Calculated elastic constant C11, Poisson's ratio and Debye temperature for crystals that contain titanium

The values in the following table are elastic constant C11, Poisson's ratio and Debye temperature for 11 crystals that contain titanium, all computed with PBEsol in VASP.

| crystal | structure | C11 (GPa) | Poisson's ratio | elastic Debye temperature (K) |
|---|---|---|---|---|
| BaTiSe3 | P3m1 | 82.68 | 0.338 | 218.6 |
| Ti3Ni2 | P-3m1 | 187.01 | 0.393 | 322.7 |
| Ti2Ag | I4/mmm | 209.67 | 0.334 | 342.5 |
| TiCu4Ru | F-43m | 308.78 | 0.377 | 347.9 |
| Ti2InW | P4/mmm | 247.38 | 0.289 | 352.5 |
| TiCo | CsCl type | 231.98 | 0.364 | 397.9 |
| NaTiSnBiO6 | R3 | 259.19 | 0.293 | 459.4 |
| TiAlCo2 | P4/mmm | 332.00 | 0.288 | 544.8 |
| Sc2Ti2O7 | Fd-3m | 384.30 | 0.288 | 738.7 |
| Ti2VCN2 | I4/mmm | 597.08 | 0.226 | 943.9 |
| Ti3C2N | I4/mmm | 542.31 | 0.203 | 974.0 |

Crystals with a higher Poisson's ratio tend to have a lower Debye temperature, though not in every case. Compare TiCu4Ru and BaTiSe3: Poisson's ratio 0.377 and 0.338, Debye temperature 347.9 K and 218.6 K. Here the crystal with the higher Poisson's ratio has the higher Debye temperature, against the trend. Ti3Ni2 has the highest Poisson's ratio here, at 0.393, and Ti3C2N the lowest, at 0.203.